Calculated mean nearest-neighbour distance, maximum zone-centre phonon frequency without LO shift and formation energy of crystals of three elements

The table below lists the mean nearest-neighbour distance, maximum zone-centre phonon frequency without LO shift and formation energy of 9 crystals of three elements, all calculated with PET-MAD-S 1.6 in UPET 0.3.1.

| crystal | mean nearest-neighbour distance (Å) | max. phonon at Γ, no LO shift (cm⁻¹) | formation energy (eV/atom) |
|---|---|---|---|
| Mg4ZrN4 (P-43m) | 2.0963 | 669.24 | −0.95 |
| BeCuAs (P6_3/mmc) | 2.3733 | 584.77 | 0.22 |
| RuWSi4 (C2/m) | 2.5412 | 433.16 | −0.22 |
| Pd8PI (P-4) | 2.3849 | 321.37 | −0.17 |
| HfTiGe2 (Cmmm) | 2.6436 | 266.07 | −0.45 |
| Cu4SnAs4 (P-43m) | 2.4032 | 262.73 | 0.16 |
| ScIrSb (P-62m) | 2.7430 | 248.30 | −0.82 |
| Cu3Ag3Sn2 (Pmm2) | 2.7480 | 184.02 | 0.10 |
| NaAsTe2 (P4/mbm) | 2.9395 | 162.02 | −0.19 |

The maximum zone-centre phonon frequency without LO shift does not follow the formation energy in any recognisable way across this set. The formation energy spans a range from −0.95 eV/atom for Mg4ZrN4 to 0.22 eV/atom for BeCuAs. For the 3 crystals that contain copper, the formation energy averages 0.16 eV/atom. The other crystals in the table average −0.47 eV/atom.